### Table of outward shift of the neighbours and maximum shift of a host atom for point defects in crystals that contain chromium

Below are 8 point defects in crystals that contain chromium, each with its outward shift of the neighbours and maximum shift of a host atom as calculated with MACE-MPA-0 in MACE 0.3.16.

```
crystal,crystal structure,defect,mean outward shift of neighbours (Å),max. shift of a host atom (Å)
Cr2InAgO8,I-4,"Ag-on-Cr antisite (site 2 of 2), cell of 24 atoms",0.4,0.618
CrCuS2,R3m,"S-on-Cu antisite, cell of 28 atoms",0.2,0.341
NaCrS2,R-3m,"Cr vacancy, cell of 27 atoms",0.2,0.205
CrCo3Si4,R3,"Co vacancy, cell of 31 atoms",0.0,0.124
CrB,Cmcm,"Cr-on-B antisite, cell of 24 atoms",0.1,0.121
TaCrO4,Cmmm,"Cr-on-Ta antisite, cell of 24 atoms",0.0,0.114
MnCr2O4,spinel,"Mn vacancy, cell of 27 atoms",0.1,0.080
Cr2WSi6,C222,"Cr-on-W antisite, cell of 36 atoms",-0.1,0.070
```

Crystals with a larger outward shift of the neighbours mostly have a larger maximum shift of a host atom too. The Co vacancy in CrCo3Si4 and the Mn vacancy in MnCr2O4 are one counterexample. The outward shift of the neighbours of the Mn vacancy in MnCr2O4 (0.1 Å) is larger than that of the Co vacancy in CrCo3Si4 (0.0 Å), but the maximum shift of a host atom of the Mn vacancy in MnCr2O4 (0.080 Å) is smaller than that of the Co vacancy in CrCo3Si4 (0.124 Å). The maximum shift of a host atom ranges from 0.070 Å for the Cr-on-W antisite in Cr2WSi6 up to 0.618 Å for the Ag-on-Cr antisite in Cr2InAgO8.